For 6 crystals that contain nitrogen, the table gives the shear modulus, density, transverse speed of sound and volume per atom as calculated with WC in GPAW.

```
crystal            shear modulus (GPa)  density (g/cm³)  transverse speed of sound (km/s)  volume per atom (Å³)
ScN (zinc blende)                44.26            3.457                               3.6                 14.16
InN (rock salt)                 104.90            8.527                               3.5                 12.54
Cu2CN2 (I4/mmm)                  24.58            4.621                               2.3                 12.01
GaN (rock salt)                 172.01            7.260                               4.9                  9.58
ScN (rock salt)                 168.48            4.394                               6.2                 11.14
Al3P2N (P3m1)                    47.32            2.572                               4.3                 16.88
```

ScN (rock salt) has the highest transverse speed of sound in the table, 6.2 km/s, and Cu2CN2 the lowest, 2.3 km/s. A higher shear modulus mostly goes with a higher transverse speed of sound in this table. InN goes against this tendency. Its shear modulus is higher than that of ScN (zinc blende) (104.90 GPa against 44.26 GPa), yet its transverse speed of sound, 3.5 km/s, is lower than the 3.6 km/s of ScN (zinc blende).